Table of bulk modulus, refractive index and static permittivity for crystals of space group P2_1/m

Using the unnamed code with PBEsol, I obtained the bulk modulus, refractive index and static permittivity of 6 crystals of space group P2_1/m, listed in the table below.

| crystal | bulk modulus (GPa) | long-wavelength refractive index | static relative permittivity |
|---|---|---|---|
| Th2BrN2Cl | 79 | 2.53 | 22 |
| TiSnO3 | 44 | 2.47 | 27 |
| CsAg2ICl2 | 11 | 1.92 | 7 |
| Lu2Si2O7 | 118 | 1.85 | 10 |
| La2Si2O7 | 99 | 1.84 | 11 |
| ZrHfO4 | 196 | 1.77 | 7 |

The bulk modulus ranges from 11 GPa for CsAg2ICl2 to 196 GPa for ZrHfO4. Crystals with a higher bulk modulus tend to have a lower refractive index, although the trend is not without exceptions. For Th2BrN2Cl and CsAg2ICl2, the trend is reversed: Th2BrN2Cl has the higher bulk modulus of the two (79 GPa and 11 GPa), but the refractive index of Th2BrN2Cl (2.53) is higher than that of CsAg2ICl2 (1.92).